### Films with (100) faces: surface energy, band gap and electron affinity

Values of surface energy, band gap and electron affinity for 13 films with (100) faces are given below. They were computed with the unnamed code using r2SCAN+D3(BJ)-ATM.

```
crystal	crystal structure	film	surface energy (J/m²)	band gap (eV)	electron affinity (eV)
BiVO4(100)	I4_1/amd	3.7 Å	0.51	3.7	4.04
SrAlGaSe4(100)	P4/nbm	11.5 Å	0.36	2.6	3.72
ZnAlNO(100)	Pca2_1	11.0 Å	1.89	2.2	3.49
CaSO4(100)	Cmcm	10.5 Å	0.45	6.4	1.31
AgSbS(100)	Pnma	12.3 Å	0.39	0.5	4.36
Ag2S3(100)	Fdd2	12.0 Å	0.59	1.2	4.40
SiGeO4(100)	Cmmm	12.3 Å	1.51	3.8	4.67
Al2O3(100)	C2/m	17.4 Å	0.96	5.3	1.86
MgH2(100)	rutile	11.2 Å	0.75	3.9	2.45
SrCl2(100)	Pnnm	13.2 Å	0.36	5.7	2.01
HfO2(100)	P4_2/nmc	19.7 Å	1.61	4.3	1.58
SrTiO3(100)	I4/mcm	5.6 Å	1.24	3.5	2.16
Al2GaInN4(100)	I-4	9.1 Å	3.03	0.7	4.33
```

A larger electron affinity mostly goes with a smaller band gap. SiGeO4(100) departs from the tendency relative to ZnAlNO(100): electron affinity 4.67 eV against 3.49 eV, band gap 3.8 eV against 2.2 eV. Its band gap is thus larger although its electron affinity is larger. Likewise, SrCl2(100) (electron affinity 2.01 eV, band gap 5.7 eV) and HfO2(100) (electron affinity 1.58 eV, band gap 4.3 eV) do not follow the tendency: SrCl2(100) has the larger electron affinity, but its band gap is larger. The largest electron affinity in the table is that of SiGeO4(100) (4.67 eV), the smallest that of CaSO4(100) (1.31 eV).